# Density and mean nearest-neighbour distance of crystals of space group P3m1 that contain nitrogen

Here you will find calculated values of the density and mean nearest-neighbour distance for 9 crystals of space group P3m1 that contain nitrogen. The calculations were done with PBE in Quantum ESPRESSO.

```json
[
  {"crystal": "TaW5N6", "density (g/cm³)": 13.580, "mean nearest-neighbour distance (Å)": 1.990},
  {"crystal": "TaCrN2", "density (g/cm³)": 9.191, "mean nearest-neighbour distance (Å)": 1.929},
  {"crystal": "ZrTaNb4N6", "density (g/cm³)": 9.139, "mean nearest-neighbour distance (Å)": 2.212},
  {"crystal": "GaIn3N4", "density (g/cm³)": 6.537, "mean nearest-neighbour distance (Å)": 2.095},
  {"crystal": "ZrTiVN3", "density (g/cm³)": 6.341, "mean nearest-neighbour distance (Å)": 2.140},
  {"crystal": "Ti2NbCN2", "density (g/cm³)": 6.214, "mean nearest-neighbour distance (Å)": 2.143},
  {"crystal": "GaBSbN3", "density (g/cm³)": 6.074, "mean nearest-neighbour distance (Å)": 1.814},
  {"crystal": "InSbAsN", "density (g/cm³)": 5.783, "mean nearest-neighbour distance (Å)": 2.371},
  {"crystal": "Ti2VCN2", "density (g/cm³)": 5.481, "mean nearest-neighbour distance (Å)": 2.093}
]
```

The density ranges from 5.481 g/cm³ for Ti2VCN2 to 13.580 g/cm³ for TaW5N6. Knowing the density of a crystal in this set does not tell you much about its mean nearest-neighbour distance. The 3 crystals that contain tantalum have a mean density of 10.637 g/cm³, and the others one of 6.072 g/cm³.